Calculated minimum direct gaps of crystals that contain selenium

For 11 crystals that contain selenium, we calculated the minimum direct gaps with PBEsol, using VASP 6.6.1, and collect the results in the following table. We did not relax the structures again. They had already been relaxed with PBE. The mean atomic mass in the table is not a result of the calculations. It follows directly from the chemical formula.

| crystal | minimum direct gap (eV) | mean atomic mass (u) |
|---|---|---|
| HfSeO5 (Pnma) | 2.692 | 48 |
| TiSe2O6 (P2_1/c) | 2.493 | 34 |
| GeSe2 (I-42d) | 1.602 | 77 |
| Ga2In2SeS3 (Pm) | 1.595 | 68 |
| Mg2ZnCdSe4 (Cm) | 1.399 | 68 |
| Na2LiGa3Se3S3 (P31m) | 1.238 | 50 |
| ZnSe (wurtzite) | 1.087 | 72 |
| Sn2SeS (Pmn2_1) | 0.933 | 87 |
| Zr3TiSe8 (Amm2) | 0.676 | 79 |
| ZnCd2Se3 (I-4m2) | 0.504 | 88 |
| ZrHfSe4 (Pmmn) | 0.196 | 98 |

The minimum direct gap ranges from 0.196 eV for ZrHfSe4 to 2.692 eV for HfSeO5. In most cases, a larger minimum direct gap goes together with a lower mean atomic mass. The trend does not hold for GeSe2 and Na2LiGa3Se3S3. Although GeSe2 has the larger minimum direct gap of the two (1.602 eV against 1.238 eV), its mean atomic mass is higher than that of Na2LiGa3Se3S3 (77 u against 50 u).

These calculations say nothing about whether each crystal can be made. Some of them exist only on paper so far.